Calculated maximum atomic spin moment and mean nearest-neighbour distance for crystals that contain silver

We calculated maximum atomic spin moment and mean nearest-neighbour distance for 8 crystals that contain silver with PBEsol, using GPAW 26.7.0. The table gives the results.

```
crystal           max. spin moment of an atom (μB)  mean nearest-neighbour distance (Å)
MnAgF4 (P-43m)                                3.65                                 1.91
FeAgF4 (Cmmm)                                 3.97                                 2.01
CrAgSeS (R3m)                                 2.71                                 2.42
CoAg (P4mm)                                   1.72                                 2.57
CoAg (P4/mmm)                                 1.77                                 2.64
FeAg (CsCl type)                              2.80                                 2.66
CoAg3 (Pmmm)                                  1.69                                 2.72
Ti2AgPd (Pmm2)                                0.06                                 2.75
```

A larger mean nearest-neighbour distance generally goes with a smaller maximum atomic spin moment in this set. Against this tendency, FeAg has a larger mean nearest-neighbour distance than CoAg (P4mm) (2.66 Å against 2.57 Å) and still a larger maximum atomic spin moment (2.80 μB against 1.72 μB). CoAg3 and Ti2AgPd match closely in mean nearest-neighbour distance, at 2.72 Å and 2.75 Å, while their maximum atomic spin moment values, 1.69 μB and 0.06 μB, are clearly apart. The maximum atomic spin moment ranges from 0.06 μB for Ti2AgPd to 3.97 μB for FeAgF4.